We calculated the effective electron mass and volume per atom of 11 crystals that contain chlorine with MS2, using GPAW 26.7.0, and collect the results here. Only the mean atomic mass is not a calculated result. It is obtained from the chemical formula.

```
crystal    structure  electron mass (mₑ)  volume per atom (Å³)  mean atomic mass (u)
Be2GaN2Cl      P-6m2                0.69                  10.0                  25.2
Be2InN2Cl      P-6m2                0.29                  11.1                  32.7
YBe2N2Cl       P-6m2                1.13                  11.7                  28.4
Li3Cl2F       I4/mmm                0.57                  14.6                  18.5
Li3BrCl2       P-6m2                0.50                  18.1                  28.6
NaCl       rock salt                0.41                  21.8                  29.2
CuAgCl2          R3m                0.23                  22.3                  60.6
Ag3BrCl2       P-6m2                0.26                  22.4                  79.1
CuAgCl2        P-4m2                0.22                  22.6                  60.6
TlCl       CsCl type                0.23                  27.4                 119.9
Ba2TlPCl2      P-6m2                0.45                  34.7                  96.8
```

Crystals with a larger volume per atom mostly have a higher mean atomic mass as well, though the trend is not strict. One exception is Li3Cl2F, with a volume per atom of 14.6 Å³ and a mean atomic mass of 18.5 u, compared with Be2InN2Cl, with a volume per atom of 11.1 Å³ and a mean atomic mass of 32.7 u. Its volume per atom is larger, but its mean atomic mass is lower. Of all the crystals listed, Ba2TlPCl2 has the largest volume per atom (34.7 Å³) and Be2GaN2Cl the smallest (10.0 Å³).